**Maximum shift of a host atom and density of states near the Fermi level: results for point defects in crystals that contain silver**

This table holds maximum shift of a host atom and density of states near the Fermi level for 13 point defects in crystals that contain silver. The calculations used PBEsol as implemented in the unnamed code.

```
crystal    crystal structure                                                               defect  max. shift of a host atom (Å)  DOS within 0.4 eV of the Fermi level (states/eV per atom)
ZrAg                  P4/nmm                                         Zr vacancy, cell of 31 atoms                           0.23                                                      0.625
ZnGaAgSe3                 Cm                                  Ga-on-Ag antisite, cell of 36 atoms                           0.37                                                      0.035
Cu2AgSn                 Cmcm                                         Sn vacancy, cell of 31 atoms                           0.30                                                      0.281
Al4Ag3                I4/mmm                                     N interstitial, cell of 36 atoms                           0.30                                                      0.336
Fe3Ag             Cu3Au type                                         Fe vacancy, cell of 31 atoms                           0.17                                                      0.986
Li6ZnAg                 R-3m                                    Li interstitial, cell of 33 atoms                           1.43                                                      0.400
In3Cu8Ag                 R3m          In vacancy (next to 1 Ag, 12 Cu and 3 In), cell of 35 atoms                           0.37                                                      0.361
Nb3Ag                   P2/m                    Ag-on-Nb antisite (site 1 of 2), cell of 32 atoms                           0.11                                                      0.824
CrAg2O2                P-3m1                                  Ag-on-Cr antisite, cell of 35 atoms                           0.34                                                      0.356
ScAgSn                 P-62m                                         Sc vacancy, cell of 26 atoms                           0.31                                                      0.419
AgAu3                   C2/m                                         Ag vacancy, cell of 35 atoms                           0.06                                                      0.295
ZnAgPt2                 Pmmm  Pt vacancy, +1% biaxial strain in the (100) plane, cell of 31 atoms                           0.15                                                      0.393
Ag2Te                 P2_1/c                          Ag vacancy (10-fold site), cell of 23 atoms                           0.21                                                      0.272
```

We see no clear link between the maximum shift of a host atom and the density of states near the Fermi level here.